## Results for crystals of space group P3m1: Poisson's ratio, elastic constant C12 and elastic constant C33

Listed here are the Poisson's ratio, elastic constant C12 and elastic constant C33 of 18 crystals of space group P3m1, as obtained from PET-MAD-S 1.6 calculations run in UPET 0.3.1.

```
crystal       Poisson's ratio  C12 (GPa)  C33 (GPa)
AlGa4BN6                 0.33        200      477.8
ZrHfVN3                  0.25        137      395.3
TaNb2CN2                 0.21        134      659.1
Ti3Mo3C2N4               0.25        127      563.1
Hf3Mo3C2N4               0.25        123      561.3
VGe2B                    0.32         71      160.4
Y3ScIn4B4N12             0.26         70       93.8
AuPdSnSb                 0.40         66      142.7
GaInB2Sb2P2              0.25         49      213.5
Al2InBAs4                0.27         48      177.6
ZnSnAs2                  0.27         42      113.0
Cd6Se5S                  0.35         40       78.0
AlGaSbP                  0.26         39      139.3
Hg4TeSe2S                0.37         38       76.8
Mg3Zn3Te5Se              0.31         29       81.0
LuCdCuAs2                0.33         28      108.7
NaAgBr2                  0.33         23       42.7
Ca2AsCl                  0.38         22       64.7
```

There is a tendency for the Poisson's ratio to be lower when the elastic constant C33 is higher. Compare AlGa4BN6 with Y3ScIn4B4N12. The elastic constant C33 of AlGa4BN6 is higher (477.8 GPa against 93.8 GPa), while its Poisson's ratio is higher (0.33 against 0.26), contrary to the tendency. Of the crystals in the table, AuPdSnSb has the highest Poisson's ratio (0.40) and TaNb2CN2 the lowest (0.21). If we separate the 3 crystals that contain carbon from the rest, their mean Poisson's ratio is 0.24, against 0.31 for the rest.